Computed values of band gaps for crystals that contain silicon

Calculations with r2SCAN+rVV10 in VASP gave the band gaps of 10 crystals that contain silicon, which are collected in this table. All crystals were taken in structures that had already been relaxed with PBEsol. No calculation was needed for the mean atomic mass, which followed from the formula.

| crystal | structure | mean atomic mass (u) | band gap (eV) |
|---|---|---|---|
| SiCO4 | P2 | 17.35 | 7.20 |
| SiO2 | P3_221 | 20.03 | 6.36 |
| SiO2 | P6_222 | 20.03 | 6.09 |
| ZrSiO4 | Cmmm | 30.55 | 1.97 |
| Si3Ge2PbN8 | Pm | 39.20 | 1.64 |
| Ni6SiSe2 | I4mm | 59.80 | 0.00 |
| Hf6AlSiC4 | P-6m2 | 97.84 | 0.00 |
| NbSi2 | P6_222 | 49.69 | 0.00 |
| Ti2SiCN2 | P3m1 | 27.31 | 0.00 |
| NiPd3Pt2Si3 | Pm | 94.71 | 0.00 |

The 4 crystals that contain oxygen had a mean band gap of 5.41 eV, the others one of 0.27 eV. In most cases, a higher mean atomic mass went with a smaller band gap. One counterexample was Si3Ge2PbN8, whose mean atomic mass of 39.20 u was higher than that of Ti2SiCN2, at 27.31 u. Its band gap, 1.64 eV, was nevertheless larger than the 0.00 eV found for Ti2SiCN2.